The table lists the maximum gap near the Fermi level and maximum atomic spin moment of 8 point defects in crystals that contain oxygen, calculated with r2SCAN in VASP 6.6.1. These calculations start from structures relaxed with another method, PBEsol.

| crystal | crystal structure | defect | max. gap near the Fermi level (eV) | max. spin moment of an atom (μB) |
|---|---|---|---|---|
| LuAlO3 | R3c | Lu vacancy, cell of 39 atoms | 6.0 | 0.437 |
| CsAlMo2O8 | P-3m1 | Al-on-Mo antisite, cell of 36 atoms | 3.4 | 0.884 |
| ZrO2 | P4_2/nmc | Mn-doped, cell of 24 atoms | 2.2 | 2.869 |
| MgZnO2 | P3m1 | Zn vacancy (site 1 of 3), cell of 35 atoms | 2.2 | 0.345 |
| HfGeO4 | Cmmm | Hf vacancy, cell of 23 atoms | 1.8 | 0.692 |
| Si2N2O | Cmc2_1 | N vacancy, cell of 29 atoms | 1.7 | 0.181 |
| GeNi2O4 | spinel | Ga-doped, cell of 28 atoms | 1.7 | 1.611 |
| SrBi2O6 | P-31m | Bi vacancy, cell of 26 atoms | 0.6 | 0.460 |

No clear tendency links the maximum gap near the Fermi level of these crystals to their maximum atomic spin moment. The maximum gap near the Fermi level ranges from 0.6 eV for the Bi vacancy in SrBi2O6 to 6.0 eV for the Lu vacancy in LuAlO3.